## Computed density of states near the Fermi level, density and Fermi velocity of selected crystals of space group R-3m

Listed here are 11 crystals of space group R-3m together with their density of states near the Fermi level, density and Fermi velocity, each obtained from a PBEsol calculation in Quantum ESPRESSO.

\begin{tabular}{lrrr}
\hline
crystal & DOS within 0.2 eV of the Fermi level (states/eV per atom) & density (g/cm³) & mean Fermi velocity (×10⁵ m/s) \\
\hline
Ag3Au & 0.27 & 12.922 & 13.338 \\
B2PN & 0.25 & 3.634 & 10.076 \\
Ga2PN & 0.27 & 5.967 & 8.845 \\
Al2PN & 0.21 & 3.474 & 8.206 \\
In2PN & 0.29 & 6.995 & 6.901 \\
TiCrN2 & 0.31 & 5.998 & 4.972 \\
LaNi2Si & 0.71 & 6.970 & 4.258 \\
CdAgO2 & 0.76 & 8.309 & 3.663 \\
NiPt & 1.46 & 16.227 & 3.376 \\
FeNi3 & 1.18 & 9.114 & 2.751 \\
NaVS2 & 1.05 & 3.278 & 0.829 \\
\hline
\end{tabular}

Crystals with a higher density of states near the Fermi level mostly have a lower Fermi velocity. Not every pair follows the pattern. For Ag3Au and Al2PN, the densities of states near the Fermi level are 0.27 states/eV per atom and 0.21 states/eV per atom, so Ag3Au has the higher density of states near the Fermi level, yet the Fermi velocities are 13.338 ×10⁵ m/s and 8.206 ×10⁵ m/s, and the Fermi velocity of Ag3Au is the higher one. The tendency is broken again by NiPt and NaVS2. With 1.46 states/eV per atom, the density of states near the Fermi level of NiPt is higher than the 1.05 states/eV per atom of NaVS2, whereas its Fermi velocity is higher, at 3.376 ×10⁵ m/s compared with 0.829 ×10⁵ m/s.